## Calculated mean nearest-neighbour distance, surface energy, band gap and work function of films that contain tellurium

The table collects calculated mean nearest-neighbour distance, surface energy, band gap and work function for 7 films that contain tellurium. The method was PBE, and the program Quantum ESPRESSO 7.5.

\begin{tabular}{lrrrrrr}
\hline
crystal & crystal structure & film & mean nearest-neighbour distance (Å) & surface energy (J/m²) & band gap (eV) & work function (eV) \\
\hline
Pb3TeSe2(010) & C2/m & 6.7 Å & 3.07 & 0.4 & 0.000 & 4.4 \\
ZrTe(001) & Pnma & 14.0 Å & 2.89 & 1.0 & 0.000 & 3.7 \\
NbTe4(110) & P4/mcc & 14.0 Å & 2.86 & 0.2 & 0.000 & 4.0 \\
CrTe(001) & rock salt & 14.3 Å & 2.82 & 0.3 & 0.000 & 4.2 \\
Nb4AlTe8(001) & F-43m & 5.6 Å & 2.73 & 0.3 & 0.000 & 4.8 \\
PdTe2(10-10) & CdI2 type & 10.6 Å & 2.68 & 0.3 & 0.000 & 4.8 \\
MnFeTe2(11-20) & P-3m1 & 6.2 Å & 2.61 & 0.6 & 0.000 & 4.5 \\
\hline
\end{tabular}

Of all the crystals listed, ZrTe(001) has the highest surface energy (1.0 J/m²) and NbTe4(110) the lowest (0.2 J/m²). There is no obvious connection here between surface energy and work function.